The following 9 films that contain sodium were calculated with PET-MAD-S 1.6. The program was UPET. The table shows their mean nearest-neighbour distance and surface energy.

| crystal | crystal structure | film | mean nearest-neighbour distance (Å) | surface energy (J/m²) |
|---|---|---|---|---|
| NaSi2N3(110) | Cmc2_1 | 4.8 Å | 1.806 | 1.45 |
| Na2PS3(110) | C2/m | 5.6 Å | 2.280 | 0.21 |
| NaLiAl2S4(11-20) | P3m1 | 5.8 Å | 2.282 | 0.26 |
| Na2Bi2TeS3(010) | Cm | 4.2 Å | 2.618 | 0.26 |
| Na3Ag2Cl5(11-20) | R-3m | 8.1 Å | 2.665 | 0.36 |
| NaAlGe(100) | P4/nmm | 6.3 Å | 2.701 | 0.63 |
| NaZnSb(100) | P4/nmm | 8.8 Å | 2.815 | 0.45 |
| Na3P(0001) | P6_3/mmc | 8.8 Å | 2.889 | 0.38 |
| KNaI2(11-20) | R-3m | 4.7 Å | 3.117 | 0.18 |

For these crystals, the mean nearest-neighbour distance and the surface energy appear to be unrelated. At the top of the range lies KNaI2(11-20), with a mean nearest-neighbour distance of 3.117 Å. At the bottom lies NaSi2N3(110), with 1.806 Å.